The table lists the longitudinal speed of sound, c-axis Drude plasma energy, maximum zone-centre phonon frequency without LO shift and product of resistivity and mean free path of 8 crystals of space group I4/mmm, calculated with PBEsol in the unnamed code.

```
crystal,longitudinal speed of sound (km/s),c-axis Drude plasma energy (eV),"max. phonon at Γ, no LO shift (cm⁻¹)",resistivity × mean free path (×10⁻¹⁶ Ω m²)
Hf2TiC3,6.8,3.3,703,29.79
TaAl2Ru,5.2,6.1,337,7.09
Cu2AgPt,4.4,7.1,227,10.64
Cu2PtRh,4.8,4.9,257,5.78
TiNb2CN2,8.4,3.2,726,7.22
LaC2,5.2,6.5,1656,12.18
Ti2Ta3,4.0,5.5,211,4.79
Ti2GaCu,5.4,4.1,291,7.74
```

The maximum zone-centre phonon frequency without LO shift spans from 211 cm⁻¹ for Ti2Ta3 to 1656 cm⁻¹ for LaC2. Crystals with a higher maximum zone-centre phonon frequency without LO shift tend to have a higher longitudinal speed of sound as well. LaC2 departs from this trend: its maximum zone-centre phonon frequency without LO shift of 1656 cm⁻¹ exceeds the 703 cm⁻¹ of Hf2TiC3, yet its longitudinal speed of sound of 5.2 km/s is lower than the 6.8 km/s of Hf2TiC3.